For 17 crystals that contain sulfur, the table gives the minimum optical phonon frequency and formation energy obtained from r2SCAN calculations in VASP.

\begin{tabular}{lrrr}
\hline
crystal & structure & min. optical phonon at Γ (cm⁻¹) & formation energy (eV/atom) \\
\hline
Pb2TeS & P4/mmm & -88.8 & -0.50 \\
SrHfSb2S2 & P4mm & -107.3 & -1.15 \\
InAsS4 & I-4 & 76.5 & -0.33 \\
Sr2CaS3 & P-3m1 & 92.3 & -2.45 \\
AlAuS2 & P-3m1 & -92.0 & -0.49 \\
Cd2SeS & P-6m2 & 57.1 & -0.63 \\
Cu2HgGeS4 & I-42m & 44.6 & -0.38 \\
RbKS & P4/nmm & 46.0 & -1.21 \\
InCdPS & R3m & 48.0 & -0.57 \\
PdS & NiAs type & 86.3 & -0.26 \\
Ga2Cu2TeS3 & C2 & 73.7 & -0.59 \\
CrCuS2 & R3m & 79.5 & -0.77 \\
Cu2S & P4\_32\_12 & 44.9 & -0.21 \\
Hg2TeS & P4/mmm & -31.3 & 0.01 \\
Cd5Se2S3 & R3m & 25.1 & -0.77 \\
Rb4MoS4 & P-43m & 36.1 & -1.09 \\
HfS2 & Pca2\_1 & 71.2 & -1.68 \\
\hline
\end{tabular}

Between the minimum optical phonon frequency and the formation energy, no clear relation can be seen in these results. Where the table lists a negative phonon frequency, this should be read as an imaginary frequency. It follows that the structure is not stable in this particular form.